## Crystals that contain sulfur and their elastic constant C33, elastic constant C13, transverse speed of sound and elastic constant C11

For 8 crystals that contain sulfur, the elastic constant C33, elastic constant C13, transverse speed of sound and elastic constant C11 given below were obtained from r2SCAN+rVV10 calculations carried out in the unnamed plane-wave code.

| crystal | C33 (GPa) | C13 (GPa) | transverse speed of sound (km/s) | C11 (GPa) |
|---|---|---|---|---|
| GeSn2Se2S (P3m1) | 36.4 | 27.15 | 2.0 | 91.48 |
| Sn3TeSeS (P3m1) | 39.0 | 27.43 | 1.7 | 87.72 |
| Pb3TeSeS (P3m1) | 74.1 | 40.57 | 1.9 | 90.41 |
| Ge2SeS (R-3m) | 114.9 | 43.87 | 3.2 | 132.97 |
| ZnHgSeS (P3m1) | 119.5 | 45.23 | 1.7 | 88.36 |
| CdSn2Se2S (P3m1) | 77.8 | 46.25 | 2.0 | 96.23 |
| In2S3 (R-3c) | 123.0 | 57.81 | 2.4 | 135.80 |
| Al2S3 (R-3c) | 200.6 | 58.77 | 4.6 | 196.30 |

With 200.6 GPa, Al2S3 has the highest elastic constant C33 of all entries, whereas the elastic constant C33 of GeSn2Se2S, 36.4 GPa, is the lowest. Elastic constant C33 and elastic constant C13 are positively correlated in this set: crystals whose elastic constant C33 is higher mostly have a higher elastic constant C13. This does not apply to every pair. Ge2SeS has a higher elastic constant C33 than CdSn2Se2S (114.9 GPa and 77.8 GPa) and nevertheless a lower elastic constant C13 (43.87 GPa and 46.25 GPa).